For 9 crystals that contain indium we computed the elastic constant C44, elastic constant C11 and volume per atom at the MACE-MPA-0 level in MACE 0.3.16. The results are given in the following table.

```
crystal             C44 (GPa)  C11 (GPa)  volume per atom (Å³)
In4Ni3Pt (R3)              33        142                  16.7
Mg3InB (Pm-3m)             11        118                  19.4
AlIn5Pt3 (P3m1)            22        120                  21.9
AlInBi2 (R-3m)             25         59                  29.0
In2CuAsSe2 (I-4m2)         29         81                  26.9
La3In4I (I4/mcm)           25         88                  30.2
InPd (CsCl type)           44        117                  17.8
Ga3In5Au4 (P-43m)          15         74                  23.2
SrMnIn2 (I4/mmm)           24         70                  26.8
```

The elastic constant C11 is highest for In4Ni3Pt (142 GPa) and lowest for AlInBi2 (59 GPa). On the whole, the volume per atom goes down as the elastic constant C11 goes up: where the elastic constant C11 is higher, the volume per atom is mostly smaller. For La3In4I against SrMnIn2 it works the other way: the higher elastic constant C11 belongs to La3In4I (88 GPa against 70 GPa), but the volume per atom of La3In4I is larger (30.2 Å³ against 26.8 Å³).